This table holds the calculated band gaps of 14 crystals that contain tantalum. The calculations were done in GPAW at the HSE06@PBE level. The structures used here come from an earlier relaxation with PBE. No calculation is involved in the mean atomic mass. It is fixed by the formula.

```
crystal             mean atomic mass (u)  band gap (eV)
Na3TaNb2O9 (P-3m1)                    39          3.662
LaTaPb2O6 (Pmm2)                      83          3.001
Na3TaSe4 (I-43m)                      71          2.578
TaAlO4 (I4_1md)                       45          4.573
Ta2O5 (C2/c)                          63          4.883
K2TaSbO6 (P4/mmm)                     48          1.871
Li2TaNbO6 (P4/mmm)                    38          3.433
LaTaO4 (Cmc2_1)                       64          5.239
LuTaO4 (P2/c)                         70          6.298
LaTaSi2O8 (I-4)                       42          4.939
TaSbO5 (Cmmm)                         55          1.896
Cs2TaNbO6 (Pmm2)                      64          3.796
ZrTa2HgO8 (Cm)                        65          3.259
TaPbAsO6 (P312)                       62          2.786
```

The largest band gap in the table belongs to LuTaO4, with 6.298 eV, and the smallest to K2TaSbO6, with 1.871 eV. There is no clear connection between the band gap and the mean atomic mass of these crystals.